This table reports the Fermi velocity and basal-plane Drude plasma energy of 17 crystals that contain carbon, calculated with r2SCAN using VASP.

```
crystal	mean Fermi velocity (×10⁵ m/s)	basal-plane Drude plasma energy (eV)
WGeC2 (P-4m2)	5.64	6.21
VWCO (R3m)	4.25	6.10
TiWC2 (P-4m2)	5.19	5.30
VWCS (R3m)	3.69	5.25
HfWC2 (P-6m2)	7.37	5.18
VWC2 (P-4m2)	3.84	4.88
VMoC2 (R3m)	3.51	4.65
TaMoC2 (R3m)	3.88	4.54
ZrNbC (R3m)	4.07	4.31
HfNbC (R3m)	4.11	4.29
WGeC2 (R3m)	4.23	4.07
NbAlC (R3m)	5.93	4.00
WSiC2 (R3m)	3.50	3.90
MoGeC2 (R3m)	3.27	3.49
TiMoC (R3m)	2.63	3.10
ZrWC2 (P-6m2)	3.06	2.85
TiMoC (P3m1)	2.04	1.57
```

Across the table, the basal-plane Drude plasma energy ranges from 1.57 eV for TiMoC (P3m1) to 6.21 eV for WGeC2 (P-4m2). Moving to entries with a higher Fermi velocity, one usually finds that the basal-plane Drude plasma energy is higher as well. One deviation concerns NbAlC and VWCS, where the Fermi velocity is higher for NbAlC (5.93 ×10⁵ m/s, compared with 3.69 ×10⁵ m/s for VWCS) but the basal-plane Drude plasma energy of NbAlC (4.00 eV) is lower than that of VWCS (5.25 eV). Another exception concerns WGeC2 (R3m) and VWC2: WGeC2 (R3m) has the higher Fermi velocity of the two (4.23 ×10⁵ m/s versus 3.84 ×10⁵ m/s), yet its basal-plane Drude plasma energy (4.07 eV) is lower than that of VWC2 (4.88 eV). Close agreement in Fermi velocity between VWCO (4.25 ×10⁵ m/s) and WGeC2 (R3m) (4.23 ×10⁵ m/s) is not matched by their basal-plane Drude plasma energy, which is 6.10 eV and 4.07 eV.